Crystals that contain gadolinium: net spin moment per atom and volume per atom

This table gives calculated net spin moment per atom and volume per atom for 12 crystals that contain gadolinium. The calculations used PBE+U and were run in VASP. Mean atomic masses were taken from the formulas rather than calculated. A calculation like this says nothing about whether each crystal can be made. A few of them are known only on paper.

```
crystal             mean atomic mass (u)  net moment per atom (μB)  volume per atom (Å³)
GdCrTeO6 (P-31c)                      48                       1.1                  13.0
Gd4Ti3O12 (R-3)                       51                       1.5                  11.8
GdFeO3 (Pnma)                         52                       0.0                  11.8
Sr2GdSbO6 (Fm-3m)                     55                       0.7                  15.2
KGd2CuS4 (Cmcm)                       68                       0.0                  23.7
Gd5AgS8 (I-4)                         82                       0.5                  21.4
GdCoGe (Pnma)                         96                       2.4                  18.0
BaGdCuSe3 (Cmcm)                      99                       1.2                  26.7
GdNiIrGe2 (P4/nmm)                   111                       0.0                  17.6
Gd3ZnGe2 (Pnma)                      114                       3.7                  24.2
GdIr4As6 (C2/c)                      125                       0.6                  19.2
GdTl4Ni (Cmcm)                       172                       1.2                  24.7
```

The mean volume per atom is 12.9 Å³ among the 4 crystals that contain oxygen and 21.9 Å³ among the others. Crystals with a higher mean atomic mass tend to have a larger volume per atom as well. GdNiIrGe2 and KGd2CuS4 go against this. GdNiIrGe2 has the higher mean atomic mass (111 u against 68 u), yet its volume per atom is smaller (17.6 Å³ against 23.7 Å³).